### Films that contain yttrium: mean nearest-neighbour distance and work function

Listed are 10 films that contain yttrium with their mean nearest-neighbour distance and work function, all computed at the PBE level in VASP 6.6.1.

```
crystal	crystal structure	film	mean nearest-neighbour distance (Å)	work function (eV)
Y2GaSn2As(010)	Amm2	6.6 Å	3.0226	3.777
YInN2(100)	P4/nmm	5.2 Å	2.2732	3.818
YZn4Au(11-20)	P6/mmm	4.4 Å	2.7064	4.143
Na3Y3Zn2InAg3(110)	–	8 Å, Zn at the surface	3.0608	3.151
YIn2N3(001)	Immm	10.0 Å	2.2761	4.885
Y3Al2(100)	P4_2/mnm	12.4 Å	2.9888	3.246
Sr6CaY(111)	–	14 Å, Y at the surface	3.9610	2.666
YNi(010)	Pnma	6.2 Å	2.6219	3.486
LaY3P4(100)	I4/mmm	14.4 Å	2.8266	3.829
LaY(10-10)	NiAs type	9.6 Å	3.5760	3.179
```

Mean nearest-neighbour distance and work function tend to run opposite ways: a larger mean nearest-neighbour distance mostly means a smaller work function. YZn4Au(11-20) is an exception: its mean nearest-neighbour distance is larger than that of YInN2(100) (2.7064 Å against 2.2732 Å), yet its work function is larger (4.143 eV against 3.818 eV). With almost equal mean nearest-neighbour distance, 2.2732 Å for YInN2(100) and 2.2761 Å for YIn2N3(001), the two differ clearly in work function: 3.818 eV against 4.885 eV.